## Crystals of three elements compared by formation energy and volume per atom

Calculated with SevenNet-l3i5 in SevenNet, the formation energy and volume per atom of 11 crystals of three elements are collected in the table below. Unlike the other columns, the mean atomic mass is taken from the formula rather than calculated.

```
crystal       structure  formation energy (eV/atom)  mean atomic mass (u)  volume per atom (Å³)
HfSnO4           P2_1/c                       -2.57                    60                 12.68
Zn3SnS4            Cmmm                       -0.44                    55                 18.53
Al2Co3Rh3         P-6m2                       -0.32                    67                 12.91
HfTiO4             Cmmm                       -3.25                    48                 11.71
BaTaS3         P6_3/mmc                       -1.50                    83                 24.08
Fe5Co4Ni         P4/mmm                       -0.09                    57                 11.32
TiMo5N6           P-3m1                       -0.40                    51                 10.21
NiPtGe2          Pmc2_1                       -0.41                   100                 15.20
LuSeF              R-3m                       -2.84                    91                 20.23
TiVSi      half-Heusler                        0.31                    42                 17.55
AlCu2Ag            P2/m                       -0.05                    65                 14.19
```

Sorting by formation energy does not bring the mean atomic masses into any recognisable pattern. The highest formation energy in the table belongs to TiVSi (0.31 eV/atom), the lowest to HfTiO4 (-3.25 eV/atom).